Point defects in crystals that contain arsenic: density of states near the Fermi level and maximum shift of a host atom

This brief covers 13 point defects in crystals that contain arsenic. For each, it gives density of states near the Fermi level and maximum shift of a host atom. The values come from PBEsol calculations run in the unnamed code.

```
crystal,crystal structure,defect,DOS within 0.4 eV of the Fermi level (states/eV per atom),max. shift of a host atom (Å)
Ga3InSb2As2,Pmm2,"In interstitial, cell of 33 atoms",0.2,0.32
Al5GaAs3N3,P3m1,"N interstitial, cell of 49 atoms",0.1,0.43
Ba7Ga4As9,Pmmn,"Ba vacancy (7-fold site), cell of 39 atoms",0.3,0.42
NaFeAs,P4/nmm,"H interstitial, cell of 25 atoms",0.5,0.19
TaNb7As2P6,Cm,"P vacancy (site 1 of 6), cell of 31 atoms",0.4,0.05
TaAsP,C2/m,"P-on-As antisite, cell of 36 atoms",0.1,0.05
CuAsS,Pnma,"S interstitial, cell of 25 atoms",0.1,1.07
Cu3AsS4,P-43m,"Cl interstitial, cell of 33 atoms",0.3,2.53
LaRu2As2,I4/mmm,"Ru interstitial, cell of 26 atoms",0.5,0.39
SrNiAgAs2,I-4m2,"Ag vacancy, +2% biaxial strain in the (001) plane, cell of 24 atoms",0.5,0.34
La2Al2GaAs,Imm2,"La-on-Ga antisite, cell of 30 atoms",0.4,0.45
CsCd4As3,R-3m,"Cd vacancy (4-fold site), cell of 31 atoms",0.3,0.29
AlAs,rock salt,"Al vacancy, cell of 53 atoms",0.4,0.06
```

There is no clear pattern between the density of states near the Fermi level and the maximum shift of a host atom in this data.